For 17 crystals that contain rhenium, the formation energy and net spin moment per atom were calculated with PBE using GPAW 26.7.0. The values are given below. Unlike the other columns, the mean atomic mass is taken from the formula rather than from the calculations.

```
crystal             formation energy (eV/atom)  net moment per atom (μB)  mean atomic mass (u)
CoCuRePb (F-43m)                         0.789                     0.718                 129.0
GaTlCo4Re2 (R-3m)                        0.357                     0.468                 110.3
GaNiPtRe (F-43m)                         0.175                     0.264                 127.4
Co3Re (Imm2)                             0.073                     0.663                  90.8
TaCoRe (P3m1)                            0.060                     0.716                 142.0
Fe2Re (P6_3/mmc)                         0.000                     0.687                  99.3
Mn2Al6Cu3Re (C2/m)                      -0.205                     0.409                  54.1
CrCo2ReP2 (Pmn2_1)                      -0.458                     0.490                  69.7
K2ReI6 (Fm-3m)                          -0.764                     0.333                 114.0
K2ReI3Cl3 (Fmm2)                        -1.032                     0.333                  83.5
K2ReBr3Cl3 (R3m)                        -1.205                     0.333                  67.8
K2ReICl5 (I4mm)                         -1.224                     0.333                  63.2
ZnRePb2O6 (Fm-3m)                       -1.292                     0.066                  76.2
K2ReCl6 (Fm-3m)                         -1.335                     0.333                  53.0
Co2ReWO8 (P2)                           -1.474                     0.417                  51.3
Ba2ZnReO6 (Fm-3m)                       -2.126                     0.100                  62.2
Sr2ZnReO6 (Fm-3m)                       -2.135                     0.100                  52.3
```

The smallest net spin moment per atom is obtained for ZnRePb2O6 (0.066 μB) and the largest net spin moment per atom for CoCuRePb (0.718 μB). Formation energy and net spin moment per atom follow each other loosely: the crystals with a higher formation energy are mostly those with a larger net spin moment per atom. A counterexample is given by GaNiPtRe and Co2ReWO8. Although GaNiPtRe has the higher formation energy (0.175 eV/atom against -1.474 eV/atom), a smaller net spin moment per atom is obtained for it (0.264 μB against 0.417 μB). The 3 crystals that contain zinc have a mean net spin moment per atom of 0.089 μB. For the remaining crystals it is 0.464 μB.